The following table gathers calculated values of the maximum gap near the Fermi level, change in volume per atom and maximum atomic spin moment for 7 point defects in crystals that contain tellurium. All of them come from r2SCAN calculations carried out in the unnamed plane-wave code.

| crystal | crystal structure | defect | max. gap near the Fermi level (eV) | change in volume (%) | max. spin moment of an atom (μB) |
|---|---|---|---|---|---|
| GeTe | R3m | 3.7% Cr | 0.278 | 0.1 | 3.963 |
| ZnTe | wurtzite | Cr-doped, cell of 36 atoms | 1.202 | 0.4 | 3.833 |
| BeTe | zinc blende | Ge-doped, cell of 54 atoms | 1.653 | -0.7 | 0.403 |
| PbTe | rock salt | Mo-doped, cell of 32 atoms | 0.317 | -1.9 | 3.164 |
| MgZn6Te2Se5 | R3m | Sb-doped, cell of 42 atoms | 0.640 | 0.8 | 0.356 |
| MgTe | R3m | As-doped, cell of 42 atoms | 2.455 | -0.8 | 0.397 |
| Mg2AlAgTe4 | I-42m | Ti-doped, cell of 40 atoms | 0.738 | 0.6 | 0.976 |

The change in volume per atom is largest for Sb-doped MgZn6Te2Se5 (0.8 %) and smallest for Mo-doped PbTe (-1.9 %). No clear connection between the maximum atomic spin moment and the change in volume per atom emerges from these data.